Table of volume per atom and band gap for crystals of space group R-3

Using GPAW with LDA, we calculated the volume per atom and band gap for 9 crystals of space group R-3. The table shows what came out.

```
crystal    volume per atom (Å³)  band gap (eV)
Li2MoGeO6                 9.252            2.5
MgGeS3                   18.336            0.7
Li2VSbO6                  9.460            1.8
MgTiB2O6                  8.801            3.0
MgGeO3                    9.523            4.2
MgGeSe3                  21.600            0.0
LuMo6S8                  16.799            0.0
YMo6S8                   16.968            0.0
Ga2O3                    10.192            2.7
```

MgGeSe3 has the largest volume per atom here, 21.600 Å³, while MgTiB2O6 has the smallest volume per atom, 8.801 Å³. As a rule of thumb for this table, the volume per atom is smaller in crystals whose band gap is larger. Not every pair fits. MgGeS3 has a band gap of 0.7 eV and LuMo6S8 one of 0.0 eV, so the band gap of MgGeS3 is larger, but the volume per atom of MgGeS3 is larger: 18.336 Å³, compared with 16.799 Å³ for LuMo6S8.

Whether all of these crystals can be made is not something these calculations can answer, and some of them have so far only been described on paper.